Below are the electron affinity and minimum direct gap of 7 films with (001) faces. Each value was computed with r2SCAN+D3(BJ) in VASP. Structural relaxation preceded the calculations and was done with r2SCAN.

| crystal | crystal structure | film | electron affinity (eV) | minimum direct gap (eV) |
|---|---|---|---|---|
| SiGeO4(001) | P-42_1m | 11.2 Å | 5.0 | 1.65 |
| CdO(001) | rock salt | 4.7 Å | 4.6 | 1.78 |
| Sb2O3(001) | Pccn | 10.8 Å | 3.3 | 2.26 |
| GeO2(001) | P4_12_12 | 7.2 Å | 5.5 | 2.79 |
| PbF2(001) | P4_12_12 | 6.0 Å | 1.7 | 4.75 |
| CaSO4(001) | Cmcm | 3.5 Å | 1.5 | 6.18 |
| MgF2(001) | rutile | 7.5 Å | 1.3 | 6.92 |

Of the crystals listed, GeO2(001) has the largest electron affinity, 5.5 eV, and MgF2(001) has the smallest, 1.3 eV. There is a general tendency for the minimum direct gap to be smaller where the electron affinity is larger. GeO2(001) and CdO(001) run against this tendency. Although the electron affinity of GeO2(001) is larger, 5.5 eV as against 4.6 eV, its minimum direct gap (2.79 eV) is larger than that of CdO(001) (1.78 eV).